### Values of volume per atom and density for a set of crystals that contain sulfur

For 11 crystals that contain sulfur, I calculated the volume per atom and density with PBE in VASP 6.6.1, and the results are in the table below. The mean atomic mass in the table is not a calculated result. It follows directly from the formula.

```
crystal          structure  volume per atom (Å³)  density (g/cm³)  mean atomic mass (u)
MgBe3S4              P-43m                  16.5              2.3                    22
ZnBe2SO3                Cm                  14.0              2.8                    23
Si4S                  C2/m                  17.1              2.8                    29
SiS4                 I-43m                  21.1              2.5                    31
SiS4                 Pm-3m                  18.0              2.9                    31
Zn3S5                 P3m1                  22.4              3.3                    45
TiSeS3    cubic perovskite                  21.1              3.5                    45
ZnS                    P-1                  21.3              3.8                    49
BeCd2S3               R-3m                  19.2              4.8                    55
CdS2                  C2/c                  23.6              4.1                    59
BeCd3S2             I4/mmm                  27.0              4.2                    68
```

Of all the crystals here, BeCd3S2 has the largest volume per atom (27.0 Å³) and ZnBe2SO3 the smallest (14.0 Å³). On the whole, the volume per atom rises with the mean atomic mass in this table. Against this, BeCd2S3 has a higher mean atomic mass than Zn3S5 (55 u against 45 u), while its volume per atom is smaller: 19.2 Å³ against 22.4 Å³. On average, the volume per atom is 23.3 Å³ for the 3 crystals that contain cadmium and 18.9 Å³ for the others.